The table below lists transverse speed of sound and mean nearest-neighbour distance for 9 crystals that contain arsenic, all calculated with GFN1-xTB in tblite 0.8.0.

```
crystal       structure  transverse speed of sound (km/s)  mean nearest-neighbour distance (Å)
In3AsP2           P-4m2                             1.988                               2.5905
AlGa4SbAs4        I-4m2                             2.306                               2.4945
Ga4SbAs2P            Pm                             2.422                               2.4902
AlGa4As5          I-4m2                             2.411                               2.4745
Ga2AsP               Cm                             2.741                               2.4560
Ga3InAsP3          P3m1                             2.817                               2.4459
Al6Ga2As7P           Cm                             2.715                               2.4121
BAs         zinc blende                             4.865                               2.0393
AlB4AsN4             Cm                             3.314                               1.5287
```

Of all entries, In3AsP2 shows the largest mean nearest-neighbour distance, 2.5905 Å, and AlB4AsN4 the smallest, 1.5287 Å. By and large, the mean nearest-neighbour distance is smaller for crystals whose transverse speed of sound is higher. Compare Ga4SbAs2P with AlGa4As5: Ga4SbAs2P has the higher transverse speed of sound, 2.422 km/s against 2.411 km/s, while its mean nearest-neighbour distance of 2.4902 Å is larger than the 2.4745 Å of AlGa4As5.